### Calculated mean nearest-neighbour distance, density and elastic constant C11 of crystals with the cubic perovskite structure

For 9 crystals with the cubic perovskite structure, the mean nearest-neighbour distance, density and elastic constant C11 were calculated with LDA, using SIESTA 5.4.2, and are listed below.

| crystal | mean nearest-neighbour distance (Å) | density (g/cm³) | C11 (GPa) |
|---|---|---|---|
| KCoF3 | 2.14 | 4.2 | 165 |
| KZnF3 | 2.16 | 4.2 | 178 |
| RbMgF3 | 2.16 | 4.4 | 163 |
| RbAgF3 | 2.31 | 5.3 | 144 |
| SrGeO3 | 2.05 | 6.3 | 345 |
| LiTaO3 | 2.11 | 6.6 | 517 |
| NaTaO3 | 2.12 | 7.0 | 513 |
| KTaO3 | 2.14 | 7.2 | 503 |
| BaSnO3 | 2.23 | 7.3 | 310 |

The elastic constant C11 is highest for LiTaO3, at 517 GPa, and lowest for RbAgF3, at 144 GPa. Across the table, the mean nearest-neighbour distance mostly decreases as the elastic constant C11 increases. NaTaO3 and SrGeO3 depart from this tendency. The elastic constant C11 of NaTaO3 is higher (513 GPa against 345 GPa), but its mean nearest-neighbour distance is larger (2.12 Å against 2.05 Å). With LDA, calculated volumes are usually a little too small, which makes the densities a little too high.